**Outward shift of the neighbours and defect formation energy calculated for point defects in crystals that contain titanium**

For 15 point defects in crystals that contain titanium, the outward shift of the neighbours and defect formation energy were obtained from PBE calculations carried out in VASP 6.6.1, and the results are compiled below.

```
crystal    crystal structure                                                       defect  mean outward shift of neighbours (Å)  defect formation energy (eV)
TiTaC2                  Pmm2                                 Ti vacancy, cell of 31 atoms                                 0.139                           3.8
Ti4Al2CN               P-3m1                   Ti vacancy (next to 3 N), cell of 31 atoms                                 0.086                           3.5
Ti4AlInN2              P-6m2                   Ti vacancy (site 1 of 2), cell of 31 atoms                                 0.083                           3.4
BaSrTi2O6               Imm2                    O vacancy (site 2 of 3), cell of 29 atoms                                 0.079                           5.4
ZrTiPTe2                   –  Te vacancy (next to 1 Ti and 2 Zr), sheet, cell of 19 atoms                                 0.078                           1.9
HfTi2N3                P-3m1                                 Hf vacancy, cell of 23 atoms                                 0.071                           2.5
Zr2HfTiN4                R3m                   Zr vacancy (site 1 of 2), cell of 31 atoms                                 0.071                           2.3
Ba2TiNbO6             P4/mmm                                 Ba vacancy, cell of 29 atoms                                 0.043                           3.5
Ti3NbSi4                Pmmm            Si-on-Ti antisite (site 2 of 3), cell of 32 atoms                                 0.029                           1.3
Ti2InC              P6_3/mmc                          Ti-on-In antisite, cell of 32 atoms                                -0.010                           1.3
TiTaAl3Ag               Amm2                   Al vacancy (site 2 of 3), cell of 35 atoms                                -0.021                           2.3
HfTi3CN3              P4/mmm                          Ti-on-Hf antisite, cell of 32 atoms                                -0.034                          -0.1
LiTiFeO4                Imm2                          Ti-on-Fe antisite, cell of 28 atoms                                -0.048                          -5.0
ZrTi3Si4                  Pm                          Ti-on-Zr antisite, cell of 32 atoms                                -0.050                           0.3
TiCoNiSi6               P3m1                                 Ti vacancy, cell of 35 atoms                                -0.055                           2.8
```

Crystals with a larger outward shift of the neighbours tend to show a higher defect formation energy as well. One counterexample is found in the Si-on-Ti antisite in Ti3NbSi4, whose outward shift of the neighbours is larger than that of the Ti vacancy in TiCoNiSi6 (0.029 Å against -0.055 Å) while its defect formation energy is lower (1.3 eV against 2.8 eV). A further exception was found for the Te vacancy in ZrTiPTe2 and the Ba vacancy in Ba2TiNbO6. The larger outward shift of the neighbours was obtained for the Te vacancy in ZrTiPTe2 (0.078 Å against 0.043 Å), yet its defect formation energy (1.9 eV) is lower than that of the Ba vacancy in Ba2TiNbO6 (3.5 eV). When the crystals are divided according to whether they contain silicon, mean outward shifts of the neighbours of -0.025 Å (for the 3 that do) and 0.045 Å (for the others) are obtained.

Only neutral defects are included, and the pure elements are taken as the reservoir for exchanged atoms.